### Calculated values of longitudinal speed of sound, shear modulus, mean nearest-neighbour distance and bulk modulus for crystals that contain lithium

Using SevenNet, we computed the longitudinal speed of sound, shear modulus, mean nearest-neighbour distance and bulk modulus of 11 crystals that contain lithium at the SevenNet-0+D3(BJ) level. The results are listed in the table.

```
crystal     structure  longitudinal speed of sound (km/s)  shear modulus (GPa)  mean nearest-neighbour distance (Å)  bulk modulus (GPa)
NaLiMn2O4        Pmm2                               6.034                   38                               2.0238                98.5
LiTa2CuO6         R-3                               5.876                   72                               1.9947               181.5
Li3Cl2F        I4/mmm                               5.466                   24                               2.1316                33.7
Li6PIO5         F-43m                               5.760                   31                               1.8761                62.2
Li3PSe3S           Cm                               3.143                    5                               2.2474                24.7
Li2SiGeO5          Cc                               6.353                   38                               1.7168                70.6
KLiTa2O6         Pmm2                               6.451                   82                               2.0348               164.5
Li3PSe4         I-42m                               3.056                    4                               2.3345                26.4
SrLi3AlTe4      P-43m                               3.193                   10                               2.7489                26.5
BaLiGaF6        P-31c                               4.355                   21                               2.0162                49.4
Li8Ge2SO7          Pm                               6.318                   37                               1.8711                71.9
```

The bulk modulus ranges from 24.7 GPa for Li3PSe3S to 181.5 GPa for LiTa2CuO6. In general, the shear modulus increases with the bulk modulus, so that a higher bulk modulus mostly goes along with a higher shear modulus.

Comparing LiTa2CuO6 and KLiTa2O6 shows a deviation from this behaviour, since LiTa2CuO6 combines a higher bulk modulus (181.5 GPa against 164.5 GPa) with a shear modulus that is lower (72 GPa against 82 GPa). A mean bulk modulus of 108.2 GPa is found for the 6 crystals that contain oxygen, and one of 32.1 GPa for all others.